Calculated distance to the site's neighbours and change in volume per atom of point defects in crystals that contain indium

The table lists the distance to the site's neighbours and change in volume per atom of 13 point defects in crystals that contain indium, calculated with GFN1-xTB in tblite.

```json
[
  {"crystal": "Al3In5AsP7", "crystal structure": "Cm", "defect": "10% Pb", "mean distance to neighbours (Å)": 2.6944, "change in volume (%)": 1.209},
  {"crystal": "In2AsP", "crystal structure": "P-4m2", "defect": "6.25% Pb", "mean distance to neighbours (Å)": 2.6421, "change in volume (%)": 1.250},
  {"crystal": "Ga5InAs5P", "crystal structure": "P3m1", "defect": "S-doped, cell of 36 atoms", "mean distance to neighbours (Å)": 2.4812, "change in volume (%)": 0.717},
  {"crystal": "Ga5In2As2P5", "crystal structure": "R3m", "defect": "16.7% Se", "mean distance to neighbours (Å)": 2.5500, "change in volume (%)": 1.393},
  {"crystal": "Al2In5AsP6", "crystal structure": "Imm2", "defect": "20% Sn", "mean distance to neighbours (Å)": 2.5188, "change in volume (%)": -0.815},
  {"crystal": "GaInAsP", "crystal structure": "P3m1", "defect": "Pb-doped, cell of 32 atoms", "mean distance to neighbours (Å)": 2.6885, "change in volume (%)": 1.628},
  {"crystal": "In6As3P2N", "crystal structure": "P3m1", "defect": "16.7% Ge", "mean distance to neighbours (Å)": 2.6775, "change in volume (%)": 0.165},
  {"crystal": "AlGaIn2P4", "crystal structure": "R3m", "defect": "6.25% Te", "mean distance to neighbours (Å)": 2.7958, "change in volume (%)": 2.476},
  {"crystal": "AlIn5P6", "crystal structure": "P-4m2", "defect": "Zn-doped, cell of 48 atoms", "mean distance to neighbours (Å)": 2.5445, "change in volume (%)": 0.853},
  {"crystal": "Al5In2P7", "crystal structure": "R3m", "defect": "Ge-doped, cell of 42 atoms", "mean distance to neighbours (Å)": 2.4579, "change in volume (%)": -0.126},
  {"crystal": "AlInAsP", "crystal structure": "R3m", "defect": "Mg-doped, −1.5% biaxial strain in the (0001) plane, cell of 28 atoms", "mean distance to neighbours (Å)": 2.4893, "change in volume (%)": -0.031},
  {"crystal": "In3As2P", "crystal structure": "Pmm2", "defect": "S-doped, cell of 24 atoms", "mean distance to neighbours (Å)": 2.6044, "change in volume (%)": 0.875},
  {"crystal": "In5AsP4", "crystal structure": "R3m", "defect": "S-doped, cell of 40 atoms", "mean distance to neighbours (Å)": 2.6101, "change in volume (%)": 0.517}
]
```

In general, the change in volume per atom is larger where the distance to the site's neighbours is larger. In6As3P2N with 16.7% Ge and Ga5In2As2P5 with 16.7% Se are one exception. In6As3P2N with 16.7% Ge has the larger distance to the site's neighbours of the two, 2.6775 Å compared with 2.5500 Å, while its change in volume per atom, 0.165 %, is smaller than that of Ga5In2As2P5 with 16.7% Se, 1.393 %. Pb-doped GaInAsP and In6As3P2N with 16.7% Ge differ little in distance to the site's neighbours, 2.6885 Å compared with 2.6775 Å, but considerably in change in volume per atom, 1.628 % compared with 0.165 %.